# A survey of crystals of space group Pmm2 that contain selenium by calculated lattice parameter b, band gap and lattice parameter a

For 8 crystals of space group Pmm2 that contain selenium, the lattice parameter b, band gap and lattice parameter a listed here were calculated with revTPSS, using VASP. Whether every one of these crystals can be made is not something these calculations reveal, and some exist only on paper.

| crystal | b (Å) | band gap (eV) | a (Å) |
|---|---|---|---|
| SrTiSeO2 | 4.922 | 1.3 | 3.87 |
| MgHgTeSe | 4.499 | 0.6 | 4.50 |
| TiGeSeO2 | 5.164 | 0.4 | 3.81 |
| NaLiSb2Se4 | 5.736 | 0.2 | 4.03 |
| ZnHgTeSe | 4.340 | 0.0 | 4.28 |
| CdHgTeSe | 4.520 | 0.0 | 4.52 |
| TiSnSeO2 | 5.078 | 0.0 | 3.74 |
| TiPbSeO2 | 5.048 | 0.0 | 3.77 |

In this table the lattice parameter a and the band gap show no clear relation. For MgHgTeSe and CdHgTeSe, the lattice parameter a is close (4.50 Å and 4.52 Å), whereas the band gap is not (0.6 eV and 0.0 eV).